# Net spin moment per atom and band gap on the k-point mesh of crystals of space group P321 that contain fluorine

For 9 crystals of space group P321 that contain fluorine, we calculate the net spin moment per atom and band gap on the k-point mesh with r2SCAN, running the calculations in VASP, and collect the results in the table below. We take the structures as relaxed with PBE+U and do not relax them again. A gap below 0.1 eV counts as zero. One column, the mean atomic mass, stands apart: the formula determines it, not the calculations.

```
crystal      mean atomic mass (u)  net moment per atom (μB)  gap on the k-point mesh (eV)
Mn2AgF6                      36.9                      1.00                          0.00
Na6TiCr2F18                  23.4                      0.15                          0.70
CdFeAgF6                     43.3                      0.56                          1.12
VNiAgF6                      36.8                      0.45                          1.12
LiGaFeF6                     27.4                      0.44                          1.17
LiFeNiF6                     26.2                      0.33                          1.69
MgCrAgF6                     33.1                      0.33                          1.95
YCoAgF6                      41.1                      0.33                          2.01
LiMnBiF6                     42.8                      0.56                          3.31
```

Between Na6TiCr2F18, at 0.15 μB, and Mn2AgF6, at 1.00 μB, lie the net spin moments per atom of all the other crystals. Crystals with a larger net spin moment per atom mostly have a higher mean atomic mass as well. With a net spin moment per atom of 0.45 μB, VNiAgF6 outranks YCoAgF6 at 0.33 μB. Its mean atomic mass, however, comes out lower: 36.8 u for VNiAgF6 against 41.1 u for YCoAgF6.